## Densities of states near the Fermi level calculated for crystals that contain copper

Calculations with PBEsol in VASP provided the densities of states near the Fermi level of the 15 crystals that contain copper listed here. The structures used here had been relaxed with PBE in a previous step. The column with the mean atomic mass follows from the formula alone.

\begin{tabular}{lrr}
\hline
crystal & DOS within 0.2 eV of the Fermi level (states/eV per atom) & mean atomic mass (u) \\
\hline
CaZn2Cu3 (Cmmm) & 0.45 & 60.2 \\
CuAuSn4Bi4 (C2) & 0.52 & 157.1 \\
Rb4CuSbBr3 (P-6m2) & 0.29 & 85.2 \\
Ti4CrFe2Cu (R3m) & 0.84 & 52.3 \\
In3Cu2Au2Sn (Pmm2) & 0.33 & 123.0 \\
Fe2Ni5Cu3 (P4/mmm) & 1.05 & 59.6 \\
NbCu2 (P6\_422) & 0.68 & 73.3 \\
Al5Ni2Cu3 (P4/mmm) & 0.23 & 44.3 \\
Ni3Cu3Sn2 (Pmm2) & 0.55 & 75.5 \\
CdCu2 (I4/mmm) & 0.29 & 79.8 \\
Al4NiCu (P4/mmm) & 0.37 & 38.4 \\
AlInCuO4 (R3m) & 0.41 & 38.5 \\
LiCuAu (Imma) & 0.30 & 89.2 \\
Al3Cu2 (P-3m1) & 0.27 & 41.6 \\
ZrCu6Mo (Pmm2) & 0.43 & 71.1 \\
\hline
\end{tabular}

The highest density of states near the Fermi level belongs to Fe2Ni5Cu3 (1.05 states/eV per atom). The lowest belongs to Al5Ni2Cu3 (0.23 states/eV per atom). Within this set, knowing the mean atomic mass of a crystal says little about its density of states near the Fermi level. CaZn2Cu3 and Fe2Ni5Cu3 have almost the same mean atomic mass (60.2 u and 59.6 u) but clearly different density of states near the Fermi level (0.45 states/eV per atom and 1.05 states/eV per atom).